The shear moduli of crystals of space group R3m from calculation

For 14 crystals of space group R3m, the shear moduli given below were calculated with PBEsol in GPAW. The mean atomic mass requires no calculation, since the formula alone fixes it.

| crystal | shear modulus (GPa) | mean atomic mass (u) |
|---|---|---|
| SiSnC2 | 117.0 | 43 |
| Al2CS | 59.4 | 25 |
| VGaC2 | 58.0 | 36 |
| Al2PN | 43.2 | 25 |
| Al3GaSbAs3 | 36.6 | 62 |
| AlGaSbAs | 34.8 | 73 |
| Al3GaSb3As | 31.6 | 74 |
| In2AsP | 29.2 | 84 |
| AlInTeC | 29.2 | 70 |
| ZnAlSbTe | 26.6 | 85 |
| InAlSb2 | 24.9 | 96 |
| Cd2SeS | 16.9 | 84 |
| Hg2SeS | 14.6 | 128 |
| Li3NbTeS3 | 5.6 | 42 |

Crystals with a higher shear modulus tend to have a lower mean atomic mass. In2AsP is an exception: its shear modulus is higher than that of Li3NbTeS3 (29.2 GPa against 5.6 GPa), yet its mean atomic mass is higher (84 u against 42 u). Among these crystals, the shear modulus is highest for SiSnC2 (117.0 GPa) and lowest for Li3NbTeS3 (5.6 GPa).